Using VASP 6.6.1 with PW91, we computed the Poisson's ratio, Young's modulus and maximum zone-centre phonon frequency without LO shift for a set of 9 crystals of three elements, listed in the table that follows.

```
crystal                Poisson's ratio  Young's modulus (GPa)  max. phonon at Γ, no LO shift (cm⁻¹)
Si7Ge8Sn (P-4m2)                 0.208                 122.99                                 391.6
Na3AuO (Pm-3m)                   0.237                  50.49                                 346.6
ZrHf3N4 (Pm-3m)                  0.254                 394.48                                 511.6
TiNiGe (half-Heusler)            0.264                 205.56                                 273.4
SiSn2Pb (P-4m2)                  0.289                  49.20                                 289.5
ZrPtGe (half-Heusler)            0.321                 154.75                                 201.2
HfPtGe (half-Heusler)            0.325                 158.52                                 175.7
HfSiC2 (P-4m2)                   0.378                 122.52                                 735.3
ScInSe3 (P6_3/mmc)               0.386                  37.63                                 295.2
```

At the top of the range, the maximum zone-centre phonon frequency without LO shift of HfSiC2 is highest, at 735.3 cm⁻¹. At the bottom sits HfPtGe, with 175.7 cm⁻¹. Across this set, knowing the Poisson's ratio of a crystal says little about its maximum zone-centre phonon frequency without LO shift. Splitting the table helps here: crystals that contain germanium (4 of them) average 260.5 cm⁻¹ in maximum zone-centre phonon frequency without LO shift, the remaining ones 435.6 cm⁻¹.